**Lattice parameter c and elastic constant C44 of crystals of the NiAs type**

This table gives calculated values of lattice parameter c and elastic constant C44 for 12 crystals of the NiAs type. The calculations were done with r2SCAN in the unnamed plane-wave code.

```
crystal  c (Å)  C44 (GPa)
NbC      5.353         75
AuSi     5.468          9
PtSb     5.519         27
AuSn     5.594         25
IrPb     5.657         83
RhPb     5.811         78
SrO      6.209         38
ScS      6.362         88
ScSe     6.580         76
ScTe     6.902         63
SiSn     6.921         30
SiPb     7.328         28
```

In this table, the lattice parameter c and the elastic constant C44 show no clear relation to each other. For ScS 88 GPa, ScSe 76 GPa, ScTe 63 GPa, where a single element moves down its group, the elastic constant C44 falls steadily from one crystal to the next.